## Computed lattice parameter c and bulk modulus of crystals of the CdI2 type

Calculated lattice parameter c and bulk modulus are given here for 9 crystals of the CdI2 type. The method is MACE-MPA-0, and the program is MACE.

| crystal | c (Å) | bulk modulus (GPa) |
|---|---|---|
| Ta2B | 4.988 | 276 |
| TiMo2 | 2.783 | 210 |
| CoNi2 | 6.112 | 210 |
| Co2Ni | 6.115 | 204 |
| Ni2Pd | 6.253 | 189 |
| FeNi2 | 6.210 | 182 |
| Co2Cu | 6.248 | 176 |
| TiNb2 | 2.855 | 140 |
| CaGe2 | 4.932 | 52 |

In this table the bulk modulus and the lattice parameter c show no clear relation. The bulk modulus is highest for Ta2B (276 GPa). It is lowest for CaGe2 (52 GPa).